**Degree of spin polarisation near the Fermi level and volume per atom of crystals of space group I4/mmm**

This table gives calculated values of the degree of spin polarisation near the Fermi level and volume per atom for 8 crystals of space group I4/mmm, obtained with PBE in SIESTA 5.4.2.

```
crystal    degree of spin polarisation (%)  volume per atom (Å³)
Ni                                   74.40                10.990
AlCo2Ni                              71.30                11.478
MnPd3                                 5.30                15.128
Sr2RhS2O2                            53.46                18.058
Co2NiCu                              73.24                11.133
Co2Ir2Ru                             23.20                13.027
Co2Rh2Ru                             22.93                12.938
Fe4CoPt3                             61.43                13.454
```

Sr2RhS2O2 has the largest volume per atom in the table (18.058 Å³). The smallest volume per atom is found for Ni (10.990 Å³). There is a general tendency for the volume per atom to be smaller where the degree of spin polarisation near the Fermi level is higher. The tendency does not hold for Sr2RhS2O2 and Co2Rh2Ru. The degree of spin polarisation near the Fermi level of Sr2RhS2O2, 53.46 %, is higher than that of Co2Rh2Ru, 22.93 %, but its volume per atom, 18.058 Å³, is larger than the 12.938 Å³ of Co2Rh2Ru. Of the crystals in the table, 3 contain nickel. Their mean volume per atom is 11.200 Å³, against 14.521 Å³ for the remaining crystals.